**Sheets that contain selenium and their mean nearest-neighbour distance and energy above the bulk**

Calculations with PET-MAD-S 1.6+D3(BJ), run in UPET 0.3.1, provide the mean nearest-neighbour distance and energy above the bulk of the 9 sheets that contain selenium listed below.

| crystal | form | mean nearest-neighbour distance (Å) | energy above the bulk (J/m²) |
|---|---|---|---|
| Bi2Sb4Te3Se6 | 2 layers | 2.86 | 0.35 |
| Hf4TiSe10 | single layer | 2.63 | 0.36 |
| WTeSe | single layer | 2.61 | 0.43 |
| MoTeSe | 3 layers | 2.60 | 0.46 |
| In2Se3 | 2 layers | 2.60 | 0.20 |
| GaInSe2 | single layer | 2.56 | 0.29 |
| WMoTeSe3 | 2 layers | 2.55 | 0.45 |
| MgSbSe3 | 3 layers | 2.54 | 0.35 |
| MoSe2 | 2 layers | 2.53 | 0.45 |

At the upper end of the range of energies above the bulk stands MoTeSe with 0.46 J/m², and at the lower end In2Se3 with 0.20 J/m². Knowing the energy above the bulk of a crystal in the table gives little indication of its mean nearest-neighbour distance. The 3 crystals that contain molybdenum have a mean energy above the bulk of 0.45 J/m², compared with 0.33 J/m² for the others.